### Crystals of four elements, effective electron mass, volume per atom and effective hole mass

Calculated values of the effective electron mass, volume per atom and effective hole mass follow for 6 crystals of four elements. The method is PBE, and the program is SIESTA. The column of mean atomic mass is derived from the formula and is not a result of the calculations.

<table>
<tr><th>crystal</th><th>structure</th><th>mean atomic mass (u)</th><th>electron mass (mₑ)</th><th>volume per atom (Å³)</th><th>hole mass (mₑ)</th></tr>
<tr><td>CsScSO</td><td>Pmm2</td><td>56.5</td><td>0.514</td><td>26.971</td><td>0.82</td></tr>
<tr><td>Mg2Zn2SeS3</td><td>Cm</td><td>44.3</td><td>0.196</td><td>22.637</td><td>0.50</td></tr>
<tr><td>MgZn2GeO4</td><td>P-42m</td><td>36.5</td><td>0.535</td><td>13.492</td><td>1.86</td></tr>
<tr><td>Cs4AgRhC4</td><td>P-3m1</td><td>79.0</td><td>0.516</td><td>30.484</td><td>4.57</td></tr>
<tr><td>MgZn2CdS4</td><td>P3m1</td><td>49.5</td><td>0.178</td><td>22.685</td><td>0.55</td></tr>
<tr><td>Ti2Ni2SiGe</td><td>R3m</td><td>52.3</td><td>0.955</td><td>14.778</td><td>0.96</td></tr>
</table>

Crystals with a larger volume per atom mostly have a higher mean atomic mass as well. An exception: Mg2Zn2SeS3, with a larger volume per atom than Ti2Ni2SiGe (22.637 Å³ against 14.778 Å³), has a mean atomic mass of 44.3 u, which is lower than the 52.3 u of Ti2Ni2SiGe. In the table, Cs4AgRhC4 has the largest volume per atom, at 30.484 Å³, and MgZn2GeO4 has the smallest volume per atom, at 13.492 Å³.